# The formation energy, mean nearest-neighbour distance, minimum optical phonon frequency and maximum zone-centre phonon frequency without LO shift of crystals of space group P2/m that contain selenium

For a first look at crystals of space group P2/m that contain selenium, the table shows the formation energy, mean nearest-neighbour distance, minimum optical phonon frequency and maximum zone-centre phonon frequency without LO shift of 6 of them, as calculated with SevenNet-l3i5 in SevenNet.

| crystal | formation energy (eV/atom) | mean nearest-neighbour distance (Å) | min. optical phonon at Γ (cm⁻¹) | max. phonon at Γ, no LO shift (cm⁻¹) |
|---|---|---|---|---|
| ZrCrAgSe4 | -0.76 | 2.65 | 19.4 | 255 |
| TaNb3Se8 | -0.63 | 2.60 | 50.4 | 257 |
| NbMoTe2Se2 | -0.47 | 2.65 | -104.7 | 257 |
| TaNbSe5 | -0.43 | 2.49 | -33.5 | 258 |
| Sn6Se5S | -0.43 | 2.99 | -57.8 | 176 |
| Ge6Se5S | -0.20 | 2.81 | -105.6 | 219 |

There is a tendency here: a higher formation energy usually goes along with a lower minimum optical phonon frequency. TaNbSe5 and NbMoTe2Se2 go against this. With -0.43 eV/atom, TaNbSe5 has the higher formation energy (for NbMoTe2Se2 it is -0.47 eV/atom), but the minimum optical phonon frequency of TaNbSe5, -33.5 cm⁻¹, is higher than that of NbMoTe2Se2, -104.7 cm⁻¹. Of all the crystals in the table, Ge6Se5S has the highest formation energy, -0.20 eV/atom, and ZrCrAgSe4 has the lowest, -0.76 eV/atom. Here is how to read a negative phonon frequency in this table: it is an imaginary frequency written with a minus sign. A structure with such a frequency is not stable in this form.